Below are the calculated formation energy and band gap of 10 crystals of space group Amm2 that contain strontium. The calculations used r2SCAN as implemented in VASP.

| crystal | formation energy (eV/atom) | band gap (eV) |
|---|---|---|
| Ba2SrTi3O9 | -3.47 | 2.45 |
| BaSr3Zr2O8 | -3.42 | 3.73 |
| Ba3SrTi2O8 | -3.33 | 2.27 |
| SrHf2SnO6 | -3.23 | 3.82 |
| Sr2TiPbO6 | -2.64 | 1.24 |
| Sr2Ni2S5O | -1.11 | 0.00 |
| SrCa3Zn2N4 | -0.83 | 1.03 |
| Sr4Ga2PN | -0.60 | 0.00 |
| Sr4Al2PN | -0.49 | 0.00 |
| RbKBaSr5 | 0.12 | 0.00 |

Averaged over the 6 crystals that contain oxygen, the band gap is 2.25 eV, while the remaining crystals average 0.26 eV. Crystals with a larger band gap tend to have a lower formation energy, though not in every case. The comparison of SrHf2SnO6 with Ba2SrTi3O9 runs against the tendency: the band gap of SrHf2SnO6 is larger (3.82 eV against 2.45 eV), whereas its formation energy is higher (-3.23 eV/atom against -3.47 eV/atom).